This table collects calculated change in volume per atom and substitution energy for 14 magnesium-doped crystals, obtained with PET-OMat-S in UPET 0.3.1.

<table>
<tr><th>crystal</th><th>crystal structure</th><th>defect</th><th>change in volume (%)</th><th>substitution energy (eV)</th></tr>
<tr><td>CaCuP</td><td>P6_3/mmc</td><td>Mg-doped, cell of 24 atoms</td><td>2.604</td><td>0.72</td></tr>
<tr><td>NaLiC2</td><td>Imm2</td><td>Mg-doped, cell of 32 atoms</td><td>1.838</td><td>0.18</td></tr>
<tr><td>SiC</td><td>zinc blende</td><td>Mg-doped, cell of 54 atoms</td><td>1.345</td><td>4.03</td></tr>
<tr><td>ZnCu</td><td>R-3m</td><td>Mg-doped, cell of 32 atoms</td><td>1.016</td><td>0.07</td></tr>
<tr><td>LiZnP</td><td>half-Heusler</td><td>Mg-doped, cell of 48 atoms</td><td>0.918</td><td>0.82</td></tr>
<tr><td>SiGe</td><td>Cm</td><td>Mg-doped, cell of 32 atoms</td><td>0.911</td><td>1.50</td></tr>
<tr><td>SrZn2Sb2</td><td>P-3m1</td><td>Mg-doped, cell of 30 atoms</td><td>0.871</td><td>-0.64</td></tr>
<tr><td>Ti5Al2C3</td><td>R-3m</td><td>Mg-doped, cell of 40 atoms</td><td>0.840</td><td>3.64</td></tr>
<tr><td>GaBP2</td><td>R3m</td><td>Mg-doped, cell of 28 atoms</td><td>0.522</td><td>0.81</td></tr>
<tr><td>YCuO2</td><td>R-3m</td><td>Mg-doped, cell of 28 atoms</td><td>0.300</td><td>-1.51</td></tr>
<tr><td>NaLiTa2O6</td><td>R3</td><td>Mg-doped, cell of 40 atoms</td><td>-0.112</td><td>-0.35</td></tr>
<tr><td>VInCd2As4</td><td>I-4</td><td>Mg-doped, cell of 32 atoms</td><td>-0.358</td><td>-0.69</td></tr>
<tr><td>CdS</td><td>zinc blende</td><td>Mg-doped, cell of 32 atoms</td><td>-0.771</td><td>-1.53</td></tr>
<tr><td>ZnCdO2</td><td>P-4m2</td><td>Mg-doped, cell of 32 atoms</td><td>-2.059</td><td>-3.23</td></tr>
</table>

The change in volume per atom ranges from -2.059 % for Mg-doped ZnCdO2 to 2.604 % for Mg-doped CaCuP. Most crystals with a larger change in volume per atom also show a higher substitution energy, although the pattern is not strict.

The tendency does not hold for Mg-doped NaLiC2 and Mg-doped Ti5Al2C3. With 1.838 % against 0.840 %, Mg-doped NaLiC2 leads in change in volume per atom, while its substitution energy of 0.18 eV is lower than the 3.64 eV of Mg-doped Ti5Al2C3. Mg-doped CaCuP and Mg-doped SiGe also break the tendency: Mg-doped CaCuP has the larger change in volume per atom, 2.604 % compared with 0.911 %, while its substitution energy of 0.72 eV is lower than the 1.50 eV of Mg-doped SiGe.